### Table of calculated work function and density of states near the Fermi level: films with (001) faces

The following table gives the work function and density of states near the Fermi level of 12 films with (001) faces, as calculated in Quantum ESPRESSO 7.5 with PBEsol.

```
crystal,crystal structure,film,work function (eV),DOS within 0.2 eV of the Fermi level (states/eV per atom)
MgAl(001),P2/m,15.1 Å,3.75,0.39
BaPtAs(001),P2_13,13.4 Å,3.31,0.41
ScS(001),rock salt,7.7 Å,2.93,0.46
RhGe(001),Pnma,6.5 Å,4.69,0.50
RuO2(001),–,"8 Å, Ru at the surface",4.35,0.50
TiSiSn(001),–,"7 Å, Sn at the surface",4.14,0.58
Sn9As2(001),–,"9 Å, As at the surface",4.32,0.63
W3Si4As2(001),–,"12 Å, As at the surface",4.96,0.69
MoAs(001),Pnma,12.8 Å,4.66,0.75
MnFe2Co2(001),C2/m,13.3 Å,4.43,1.08
AuO2(001),–,"7 Å, Au at the surface",6.47,1.08
NiAu(001),C2/m,17.1 Å,5.29,1.26
```

The density of states near the Fermi level and the work function mostly move in the same direction. A crystal with a higher density of states near the Fermi level usually also has a larger work function. One exception: Sn9As2(001) has a higher density of states near the Fermi level than RhGe(001) (0.63 states/eV per atom against 0.50 states/eV per atom), while the work function of Sn9As2(001) is smaller (4.32 eV against 4.69 eV).

MnFe2Co2(001) and W3Si4As2(001) likewise go against the tendency. With a density of states near the Fermi level of 1.08 states/eV per atom, MnFe2Co2(001) is above W3Si4As2(001) at 0.69 states/eV per atom. Even so, the work function of MnFe2Co2(001) is smaller: 4.43 eV against 4.96 eV. The highest density of states near the Fermi level in the table belongs to NiAu(001) (1.26 states/eV per atom), and the lowest belongs to MgAl(001) (0.39 states/eV per atom).